Here are the calculated elastic constant C13 and Young's modulus for 11 crystals of space group P3m1, obtained with SevenNet-l3i5 in SevenNet.

```
crystal	C13 (GPa)	Young's modulus (GPa)
GaAlN2	90.1	260.48
TaSi2C3	132.5	204.59
Ga3SbAs2	31.4	65.78
AlMoN2	173.5	160.40
Si7Ge4PbC4	69.7	63.90
NbMoN2	202.0	312.40
Zr3WMo2N6	204.4	263.50
CdGeN2	86.3	122.34
Hg4SeS3	33.9	35.30
Hg2SeS	32.8	33.90
Cu2AgAuSn4	54.4	43.07
```

The Young's modulus is highest for NbMoN2 (312.40 GPa) and lowest for Hg2SeS (33.90 GPa). There is a tendency for the Young's modulus to be higher in crystals whose elastic constant C13 is higher. Not every pair follows the tendency. AlMoN2 has a higher elastic constant C13 than GaAlN2 (173.5 GPa against 90.1 GPa), yet its Young's modulus of 160.40 GPa is lower than the 260.48 GPa of GaAlN2. Averaged over the 5 crystals that contain nitrogen, the Young's modulus is 223.82 GPa, against 74.42 GPa for the rest.